### Distance to the site's neighbours and change in volume per atom of point defects in crystals that contain platinum

The table lists the distance to the site's neighbours and change in volume per atom of 14 point defects in crystals that contain platinum, all calculated with r2SCAN+SOC in the unnamed code.

```json
[
  {"crystal": "CoPtO2", "crystal structure": "R-3m", "defect": "Al-doped, cell of 28 atoms", "mean distance to neighbours (Å)": 1.9186, "change in volume (%)": -0.600},
  {"crystal": "PtS", "crystal structure": "P4_2/mmc", "defect": "Li-doped, cell of 32 atoms", "mean distance to neighbours (Å)": 2.3798, "change in volume (%)": 0.291},
  {"crystal": "AlPt", "crystal structure": "P2_13", "defect": "Ni-doped, cell of 64 atoms", "mean distance to neighbours (Å)": 2.5693, "change in volume (%)": -0.452},
  {"crystal": "Cu3Pt", "crystal structure": "Cu3Au type", "defect": "Pd-doped, cell of 32 atoms", "mean distance to neighbours (Å)": 2.6021, "change in volume (%)": -0.089},
  {"crystal": "Pt2Si", "crystal structure": "P-62m", "defect": "5.56% Ni", "mean distance to neighbours (Å)": 2.7350, "change in volume (%)": -0.915},
  {"crystal": "ScInPdPt", "crystal structure": "F-43m", "defect": "Ge-doped, cell of 32 atoms", "mean distance to neighbours (Å)": 2.7380, "change in volume (%)": -0.953},
  {"crystal": "Al6Ni3PtRu2", "crystal structure": "P4/mmm", "defect": "4.17% Ge", "mean distance to neighbours (Å)": 2.7385, "change in volume (%)": 0.290},
  {"crystal": "PtSi", "crystal structure": "Pnma", "defect": "25% Ag", "mean distance to neighbours (Å)": 2.7429, "change in volume (%)": 3.387},
  {"crystal": "AlPt3", "crystal structure": "Cu3Au type", "defect": "Pd-doped, cell of 32 atoms", "mean distance to neighbours (Å)": 2.7459, "change in volume (%)": -0.053},
  {"crystal": "InPt7", "crystal structure": "Fm-3m", "defect": "Ge-doped, cell of 32 atoms", "mean distance to neighbours (Å)": 2.7781, "change in volume (%)": -0.704},
  {"crystal": "PtMo3", "crystal structure": "Pm-3n", "defect": "Pd-doped, cell of 32 atoms", "mean distance to neighbours (Å)": 2.7803, "change in volume (%)": -0.093},
  {"crystal": "In2Pt", "crystal structure": "antifluorite", "defect": "Hg-doped, cell of 24 atoms", "mean distance to neighbours (Å)": 2.8150, "change in volume (%)": -0.022},
  {"crystal": "AgPtBi2", "crystal structure": "P-3m1", "defect": "Mg-doped, cell of 36 atoms", "mean distance to neighbours (Å)": 2.8473, "change in volume (%)": -0.871},
  {"crystal": "PtBi2", "crystal structure": "Pa-3", "defect": "25% Ag", "mean distance to neighbours (Å)": 2.9283, "change in volume (%)": 3.385}
]
```

At the top of the range in distance to the site's neighbours stands PtBi2 with 25% Ag with 2.9283 Å. At the bottom stands Al-doped CoPtO2 with 1.9186 Å. In this set, the change in volume per atom does not follow the distance to the site's neighbours in any recognizable way. For Ge-doped ScInPdPt the distance to the site's neighbours is 2.7380 Å and for PtSi with 25% Ag it is 2.7429 Å, almost the same, but the change in volume per atom reaches -0.953 % and 3.387 % respectively.